### Results for crystals that contain tin: volume per atom, maximum zone-centre phonon frequency without LO shift and elastic constant C12

Listed below are 10 crystals that contain tin together with their volume per atom, maximum zone-centre phonon frequency without LO shift and elastic constant C12, as obtained from calculations with PET-MAD-S 1.6 in UPET 0.3.1.

| crystal | volume per atom (Å³) | max. phonon at Γ, no LO shift (cm⁻¹) | C12 (GPa) |
|---|---|---|---|
| Pd5SiSn (R3m) | 16.6 | 271.4 | 166 |
| Cu4SnP4 (P-43m) | 18.2 | 396.9 | 78 |
| MgCdAuSn (F-43m) | 21.2 | 145.8 | 67 |
| HfSnS4 (P-4m2) | 21.8 | 393.7 | 152 |
| CdAuSn2 (P-3m1) | 25.1 | 141.3 | 48 |
| Ge5Sn4C (R3m) | 25.7 | 600.4 | 49 |
| PdSnBr6 (R-3) | 28.5 | 173.7 | 16 |
| SnPbAs2 (P-6m2) | 30.3 | 169.5 | 71 |
| Sn5Te4S (I4/mmm) | 31.1 | 151.2 | 43 |
| Sn2SbI (P4/mmm) | 33.0 | 117.7 | 41 |

Among the entries, Pd5SiSn has the highest elastic constant C12, at 166 GPa, and PdSnBr6 has the lowest elastic constant C12, at 16 GPa. Ordering the crystals by volume per atom shows that the elastic constant C12 mostly runs the other way. Those with a larger volume per atom usually have a lower elastic constant C12. Against this tendency, SnPbAs2 has a larger volume per atom than CdAuSn2 (30.3 Å³ and 25.1 Å³) but a higher elastic constant C12 (71 GPa and 48 GPa).